For 7 yttrium-doped crystals, the distance to the site's neighbours, substitution energy and change in volume per atom listed here come from calculations with r2SCAN+SOC, carried out in the unnamed plane-wave code.

| crystal | crystal structure | defect | mean distance to neighbours (Å) | substitution energy (eV) | change in volume (%) |
|---|---|---|---|---|---|
| LiZrAlPd | F-43m | Y-doped, cell of 32 atoms | 2.8145 | 0.4 | 1.6 |
| LuH2 | fluorite | Y-doped, cell of 24 atoms | 2.2204 | -0.1 | 1.7 |
| W | bcc | Y-doped, cell of 32 atoms | 2.8277 | 2.4 | 1.4 |
| Sc4C3 | I-43d | Y-doped, cell of 56 atoms | 2.3818 | 0.8 | 1.1 |
| Sc9ZrIn2 | P4/mmm | Y-doped, cell of 24 atoms | 3.2608 | 0.3 | 1.3 |
| KCuH3 | I4/mcm | Y-doped, cell of 40 atoms | 2.4248 | -2.3 | -3.5 |
| ScN | rock salt | Y-doped, cell of 54 atoms | 2.3251 | 1.0 | 1.1 |

The largest change in volume per atom in the table belongs to Y-doped LuH2, at 1.7 %, while Y-doped KCuH3 sits at the other end with -3.5 %. Knowing the substitution energy of a crystal here says little about its change in volume per atom, as the two do not follow each other in any clear way.

The defects considered here are neutral, and their energies refer to atoms exchanged with the pure elements.